Indium-doped crystals that contain tin: substitution energy, change in volume per atom and distance to the site's neighbours

The table lists substitution energy, change in volume per atom and distance to the site's neighbours for 12 indium-doped crystals that contain tin, calculated with PET-MAD-S 1.6 in UPET.

| crystal | crystal structure | defect | substitution energy (eV) | change in volume (%) | mean distance to neighbours (Å) |
|---|---|---|---|---|---|
| SiGe3Sn2 | P3m1 | In-doped, cell of 36 atoms | -0.13 | -0.35 | 2.63 |
| Cu3AuSn4 | P2/m | In-doped, cell of 32 atoms | -0.13 | -0.13 | 2.77 |
| SiGe4Sn3 | Cm | In-doped, cell of 32 atoms | 0.07 | -0.31 | 2.64 |
| Li3Ag3Sn2 | Pmm2 | In-doped, cell of 32 atoms | 0.13 | -0.21 | 2.96 |
| SiSnC | P3m1 | In-doped, cell of 24 atoms | 0.24 | 0.51 | 2.27 |
| Si3GeSn | R3m | In-doped, cell of 30 atoms | 0.31 | -0.02 | 2.55 |
| Cu5AgSn2 | Pmm2 | In-doped, cell of 32 atoms | 0.34 | 1.88 | 2.93 |
| Nb3Sn | Pm-3n | In-doped, cell of 32 atoms | 0.67 | 0.02 | 2.97 |
| HfTiNi2Sn2 | Pmn2_1 | In-doped, cell of 24 atoms | 0.71 | 0.06 | 2.83 |
| SnC | P6_3mc | In-doped, cell of 32 atoms | 0.88 | 0.40 | 2.23 |
| BaSnO3 | cubic perovskite | In-doped, cell of 40 atoms | 1.98 | 0.88 | 2.13 |
| HfSn3O8 | P2/m | In-doped, cell of 24 atoms | 2.15 | 1.43 | 2.14 |

The change in volume per atom ranges from -0.35 % for In-doped SiGe3Sn2 to 1.88 % for In-doped Cu5AgSn2. On the whole, change in volume per atom and substitution energy rise together in this table: where the change in volume per atom is larger, the substitution energy is mostly higher too. The comparison of In-doped SiSnC with In-doped Nb3Sn runs against the tendency: the change in volume per atom of In-doped SiSnC is larger (0.51 % against 0.02 %), whereas its substitution energy is lower (0.24 eV against 0.67 eV). The mean change in volume per atom is -0.23 % for the 3 crystals that contain germanium and 0.54 % for all other entries. Each defect is treated as neutral, and its energy is taken for atoms exchanged with the pure elements.